**Surface energy and mean nearest-neighbour distance of films with (010) faces: calculated values**

We calculated the surface energy and mean nearest-neighbour distance of 11 films with (010) faces with PET-OMAD-S+D3(BJ), running UPET 0.3.1, and the values are set out in the table below.

```
crystal          crystal structure    film  surface energy (J/m²)  mean nearest-neighbour distance (Å)
MgZn3O4(010)                    Cm   4.9 Å                    1.5                               1.8934
YNbO4(010)                    C2/c  16.6 Å                    1.7                               1.9335
Sc3InN4(010)                  C2/m   6.4 Å                    3.0                               2.0779
Al2InP3(010)                  Imm2  17.8 Å                    1.3                               2.3636
Al3SbAsP(010)                   Cm   6.1 Å                    1.0                               2.4061
ZnCdSe2(010)                    Cm   4.1 Å                    0.5                               2.4188
Al4SbAs3(010)                   Cm   4.1 Å                    0.9                               2.4346
Ga5SbAs4(010)                   Cm   8.2 Å                    0.9                               2.4454
Al3In2As4P(010)               Imm2   8.2 Å                    1.0                               2.4507
AlGaInAs3(010)                Imm2   8.2 Å                    0.9                               2.4667
ZnCd3Se4(010)                   Cm   4.2 Å                    0.5                               2.4677
```

The surface energy and the mean nearest-neighbour distance largely ran against each other: a higher surface energy usually came with a smaller mean nearest-neighbour distance. This did not hold for Al3In2As4P(010) and ZnCdSe2(010). The surface energy of Al3In2As4P(010) was higher (1.0 J/m² against 0.5 J/m²), while its mean nearest-neighbour distance was larger (2.4507 Å against 2.4188 Å).